**Table of mean nearest-neighbour distances: crystals that contain germanium**

Using VASP 6.6.1 at the HSE06 level, I obtained the mean nearest-neighbour distances of 9 crystals that contain germanium, as listed below. I did not calculate the mean atomic mass. It is fixed by the chemical formula alone.

| crystal | structure | mean nearest-neighbour distance (Å) | mean atomic mass (u) |
|---|---|---|---|
| Si3Ge3N8 | R3 | 1.7578 | 29.6 |
| ZnCu2GeS4 | Aem2 | 2.2608 | 49.2 |
| CdCu2GeS4 | P1 | 2.2891 | 55.0 |
| Si7Ge | R-3m | 2.4687 | 33.7 |
| Zn2GePbAs4 | C2 | 2.4828 | 88.8 |
| RuGe | CsCl type | 2.5959 | 86.8 |
| MgGeBi2 | I-42d | 2.7796 | 128.7 |
| Ge3SnTe4 | R3m | 2.8482 | 105.9 |
| GeSnTe2 | Pm | 2.8768 | 111.6 |

- Crystals with a higher mean atomic mass mostly have a larger mean nearest-neighbour distance as well.
- I note an exception in ZnCu2GeS4 and Si7Ge: ZnCu2GeS4 has the higher mean atomic mass (49.2 u, against 33.7 u for Si7Ge), while its mean nearest-neighbour distance of 2.2608 Å is smaller than the 2.4687 Å of Si7Ge.
- Among these crystals, the mean nearest-neighbour distance of GeSnTe2 is largest, at 2.8768 Å, while that of Si3Ge3N8 is smallest, at 1.7578 Å.